## Table of mean nearest-neighbour distance, elastic constant C12 and elastic constant C33 for crystals of space group R3m that contain carbon

Listed are 8 crystals of space group R3m that contain carbon with their mean nearest-neighbour distance, elastic constant C12 and elastic constant C33, all calculated with SevenNet-0 as implemented in SevenNet 0.13.0.

```
crystal  mean nearest-neighbour distance (Å)  C12 (GPa)  C33 (GPa)
TiMoCN                                  2.12        252     311.12
TiTaSiC                                 2.28        116     278.48
HfVMoC2                                 2.13        178     405.17
HfMoCN                                  2.20        198     253.86
Si4GeC5                                 1.90        127     410.79
K5AuSeC                                 2.83          7      10.24
ZrMoCN                                  2.20        197     298.51
HfSnCO                                  2.26         86      84.42
```

Crystals with a higher elastic constant C33 mostly have a smaller mean nearest-neighbour distance, though not without exception. Compare TiTaSiC with HfMoCN: the elastic constant C33 is 278.48 GPa against 253.86 GPa, while the mean nearest-neighbour distance is 2.28 Å against 2.20 Å, so the mean nearest-neighbour distance of TiTaSiC is larger despite its higher elastic constant C33.

The calculations cover crystals that may never have been made. They do not show which of them can be prepared.